The table lists the mean nearest-neighbour distance, formation energy and band gap of 10 crystals that contain aluminium, calculated with PBE+D4 in CP2K. The mean atomic mass is not a calculated result but follows from the chemical formula.

```
crystal,mean nearest-neighbour distance (Å),mean atomic mass (u),formation energy (eV/atom),band gap (eV)
NaCaAlAs2 (Pmmm),2.7504,48.0,-0.0435,0.000
AlGa2In3Sb6 (P31m),2.7147,103.5,-0.0344,0.000
Al2GaIn2Sb5 (Cm),2.6951,96.2,-0.0763,0.355
Al4GaSb5 (Imm2),2.6631,78.6,-0.1029,0.973
Al2GaSb2As (P3m1),2.5611,73.7,-0.1512,0.000
Al3GaSb2As2 (Amm2),2.5316,68.0,-0.2182,0.499
Al2SbP (Pmn2_1),2.4322,51.7,-0.3126,0.448
Al3AsP2 (I-4m2),2.3833,36.3,-0.5481,1.531
Al2SeS (P-6m2),2.3825,41.2,-0.8146,1.192
Al4As2PN (I-4),2.1221,37.8,-0.6392,0.933
```

- The 3 crystals that contain phosphorus have a mean band gap of 0.971 eV, the others one of 0.431 eV.
- Crystals with a larger band gap tend to have a lower formation energy.
- Exceptions exist. One is Al4GaSb5, whose band gap of 0.973 eV is larger than the 0.448 eV of Al2SbP, while its formation energy of -0.1029 eV/atom is higher than the -0.3126 eV/atom of Al2SbP.
- The comparison of Al2GaIn2Sb5 with Al2GaSb2As also runs against the tendency. Al2GaIn2Sb5 has a larger band gap, 0.355 eV compared with 0.000 eV, while its formation energy, -0.0763 eV/atom, is higher than that of Al2GaSb2As, -0.1512 eV/atom.